The table below lists the elastic constant C44, maximum zone-centre phonon frequency without LO shift and Young's modulus of 13 crystals that contain oxygen, all calculated with PET-OMat-S in UPET.

```
crystal             C44 (GPa)  max. phonon at Γ, no LO shift (cm⁻¹)  Young's modulus (GPa)
ScGaBi2O6 (R3)          39.28                                   637                    114
Ba2FeNiO6 (P4/mmm)      65.09                                   456                    145
TiMnPb2O6 (P4/mmm)      94.33                                   623                    212
LaCrFeO4 (R3m)          57.76                                   612                    103
Na6MnO4 (P6_3mc)        21.51                                   498                     54
CrFeO3 (R32)           100.80                                   638                    242
VPO4 (I-4)               5.32                                   992                     22
ScAuO2 (R-3m)           12.83                                   633                     97
MgCoO2 (P3m1)           36.80                                   511                     97
Ta2ZnO6 (P4_2/mnm)      69.30                                   853                    210
Hf2FeAgO6 (R3)          45.38                                   683                    149
MgSc4NiO8 (F-43m)       83.54                                   605                    168
MnCd3O4 (Pm-3m)         48.65                                   389                    123
```

The elastic constant C44 and the Young's modulus broadly move together here. Where the elastic constant C44 is higher, the Young's modulus is mostly higher too. Compare LaCrFeO4 with Hf2FeAgO6. Although LaCrFeO4 has a higher elastic constant C44 (57.76 GPa versus 45.38 GPa), its Young's modulus is lower (103 GPa versus 149 GPa). CrFeO3 has the highest Young's modulus in the table, at 242 GPa, and VPO4 has the lowest Young's modulus, at 22 GPa.